Calculated volume per atom and formation energy of crystals of 5 elements

Below are 14 crystals of 5 elements with their volume per atom and formation energy, each calculated with PBE using CP2K 2026.2.

| crystal | volume per atom (Å³) | formation energy (eV/atom) |
|---|---|---|
| BaSrHfTiO6 (Pmm2) | 13.7 | -3.27 |
| CaLaTiAlO6 (F-43m) | 11.4 | -3.16 |
| NaLaZrTiO6 (P2/m) | 12.9 | -3.06 |
| BaSrZrSnO6 (Pmmm) | 14.8 | -2.68 |
| BaSrWMoO6 (P4/mmm) | 13.2 | -2.40 |
| Zr4HfTaNbN7 (Cm) | 11.7 | -1.60 |
| ZrHfTiCN2 (Amm2) | 11.5 | -1.54 |
| Li2Pd4BiAsO8 (P4mm) | 13.3 | -0.99 |
| ZnCd2HgSe3S (Pm) | 27.5 | -0.53 |
| ZrTi2VSi2Ge2 (Pmmm) | 15.9 | -0.42 |
| HfTi2TaSi4Ge4 (C222) | 15.9 | -0.41 |
| CsK3Cd2Hg2Sb4 (Pm) | 38.3 | -0.39 |
| Nb4Zn2Al6AgSi3 (Pmm2) | 15.8 | -0.26 |
| Ge2BiSbTe2Se3 (Cm) | 30.5 | -0.17 |

In this table, CsK3Cd2Hg2Sb4 has the largest volume per atom, at 38.3 Å³, and CaLaTiAlO6 the smallest, at 11.4 Å³. There is a tendency for the volume per atom and the formation energy to rise together, so a larger volume per atom usually comes with a higher formation energy. One exception is BaSrHfTiO6, with a volume per atom of 13.7 Å³ and a formation energy of -3.27 eV/atom, compared with ZrHfTiCN2, with a volume per atom of 11.5 Å³ and a formation energy of -1.54 eV/atom. Its volume per atom is larger, but its formation energy is lower. The crystals CaLaTiAlO6 and ZrHfTiCN2 have nearly the same volume per atom, 11.4 Å³ and 11.5 Å³, but clearly different values of formation energy, -3.16 eV/atom and -1.54 eV/atom.

One caution: calculations of this type do not show which of these crystals can be made, and some of them exist only on paper.